**The defect formation energy, maximum shift of a host atom and outward shift of the neighbours of point defects in crystals that contain titanium**

Here are 17 point defects in crystals that contain titanium with their defect formation energy, maximum shift of a host atom and outward shift of the neighbours. Every value comes from a PET-OMAD-S calculation run in UPET.

| crystal | crystal structure | defect | defect formation energy (eV) | max. shift of a host atom (Å) | mean outward shift of neighbours (Å) |
|---|---|---|---|---|---|
| Sc2TiAgN4 | P-6m2 | Ti-on-Ag antisite, cell of 32 atoms | -7.58 | 0.21 | -0.21 |
| TiTaSiC3 | Imm2 | C vacancy (next to 2 Si and 2 Ta), cell of 29 atoms | 1.34 | 0.19 | -0.08 |
| Ti4BS2N | P-3m1 | Ti vacancy (6-fold site), cell of 31 atoms | 5.07 | 0.07 | -0.04 |
| Ti3AlC | Pm-3m | C vacancy, cell of 34 atoms | 2.37 | 0.04 | -0.04 |
| TiWSi4 | F222 | Ti vacancy, cell of 35 atoms | 3.27 | 0.12 | -0.04 |
| TiMo8 | I4/mmm | Mo vacancy (next to 6 Mo and 2 Ti), cell of 26 atoms | 3.19 | 0.06 | -0.03 |
| Ti2Al12WMo | I4/mmm | Ti vacancy, cell of 31 atoms | 2.60 | 0.15 | -0.02 |
| TiSi2 | Cmcm | Si-on-Ti antisite, cell of 30 atoms | 2.14 | 0.07 | 0.01 |
| TiFe4Si3 | P4/mmm | Si vacancy (site 3 of 3), cell of 31 atoms | 2.36 | 0.08 | 0.03 |
| Ti | fcc | Ti vacancy, cell of 26 atoms | 1.62 | 0.04 | 0.04 |
| HfTi2CN2 | P3m1 | N vacancy (next to 3 Hf and 3 Ti), cell of 23 atoms | 3.38 | 0.08 | 0.05 |
| Ti2VCN2 | P3m1 | N vacancy (next to 6 Ti), cell of 23 atoms | 2.83 | 0.06 | 0.05 |
| Ti3CN2 | P-3m1 | Ti vacancy (next to 3 C and 3 N), cell of 23 atoms | 5.88 | 0.08 | 0.05 |
| Ti2Si3Ge | C2 | Si-on-Ti antisite (next to 3 Ge and 7 Si), cell of 36 atoms | 3.86 | 0.16 | 0.06 |
| ZrTi5N6 | P-3m1 | N vacancy (site 2 of 3), cell of 47 atoms | 2.77 | 0.07 | 0.07 |
| TiSn3Te4S4 | R3m | S vacancy (next to 3 Sn), cell of 23 atoms | 1.26 | 0.22 | 0.22 |
| Ti3NbSi2C2 | Pmm2 | Si-on-Nb antisite, cell of 32 atoms | 0.34 | 0.31 | 0.23 |

Whatever the outward shift of the neighbours, the maximum shift of a host atom seems to go its own way in this table. The Si-on-Nb antisite in Ti3NbSi2C2 has the largest outward shift of the neighbours in the table, at 0.23 Å, and the Ti-on-Ag antisite in Sc2TiAgN4 the smallest, at -0.21 Å. For these defects, which are neutral, the energies are given for atoms exchanged with the pure elements.